Using UPET with PET-MAD-S 1.6, we calculated the mean nearest-neighbour distance and formation energy for 12 crystals of two elements. The table shows what came out.

| crystal | structure | mean nearest-neighbour distance (Å) | formation energy (eV/atom) |
|---|---|---|---|
| In2Ge | antifluorite | 2.9560 | 0.1261 |
| Ag2S | P4_32_12 | 2.5385 | -0.1186 |
| Li2Au5 | C2/m | 2.7155 | -0.2950 |
| VC | NiAs type | 2.1005 | -0.3942 |
| InSi | I-4m2 | 2.7604 | 0.4445 |
| Sn7C | P3m1 | 2.6036 | 0.4842 |
| Li3N | P6/mmm | 2.0079 | -0.4647 |
| TiAl2 | Pmmn | 2.8031 | -0.1992 |
| In2S3 | I4_1/amd | 2.5165 | -0.7949 |
| W5S8 | C2/m | 2.3950 | -0.6914 |
| In2Bi | P-6m2 | 3.2117 | 0.0517 |
| AuSn | Pnma | 2.8098 | -0.0649 |

The highest formation energy belongs to Sn7C (0.4842 eV/atom). The lowest formation energy belongs to In2S3 (-0.7949 eV/atom). On the whole, the formation energy goes up with the mean nearest-neighbour distance: where the mean nearest-neighbour distance is larger, the formation energy tends to be higher too. The tendency does not hold everywhere. Compare AuSn and Sn7C: the mean nearest-neighbour distance is 2.8098 Å for AuSn and 2.6036 Å for Sn7C, while the formation energy is -0.0649 eV/atom for AuSn and 0.4842 eV/atom for Sn7C, so the formation energy of AuSn is lower. A similar mean nearest-neighbour distance does not mean a similar formation energy: InSi has 2.7604 Å and TiAl2 has 2.8031 Å, but their formation energies are 0.4445 eV/atom and -0.1992 eV/atom. The mean formation energy is -0.5350 eV/atom for the 3 crystals that contain sulfur and -0.0346 eV/atom for those that do not.